Mean nearest-neighbour distance and density across crystals of space group Amm2

This table brings together 7 crystals of space group Amm2 and reports their mean nearest-neighbour distance and density, which we compute with PET-OMat-S in UPET. The formula alone determines the mean atomic mass, so this column is not a calculated result.

```
crystal      mean atomic mass (u)  mean nearest-neighbour distance (Å)  density (g/cm³)
Cu3CS                          47                                2.069             6.37
ScInN2                         47                                2.269             6.33
SiGe3SnPb2C                    99                                2.377             6.39
Cu6SbAsSe8                     76                                2.431             5.53
Zr2VIr3Si3                     99                                2.531            10.67
YZr2Al3Ni3                     59                                2.579             5.84
GaPt                          132                                2.599            12.60
```

A higher mean atomic mass usually goes with a higher density, although the trend is not strict. One exception involves Cu6SbAsSe8 and Cu3CS. Although Cu6SbAsSe8 has the higher mean atomic mass, with 76 u against 47 u, its density of 5.53 g/cm³ is lower than that of Cu3CS, 6.37 g/cm³. Although its atoms are heavier, Cu6SbAsSe8 is less dense than Cu3CS. The reason is the volume per atom, which is 22.691 Å³ for Cu6SbAsSe8 and 12.229 Å³ for Cu3CS. Cu6SbAsSe8 has the lowest density of the set and GaPt the highest, with 5.53 g/cm³ and 12.60 g/cm³.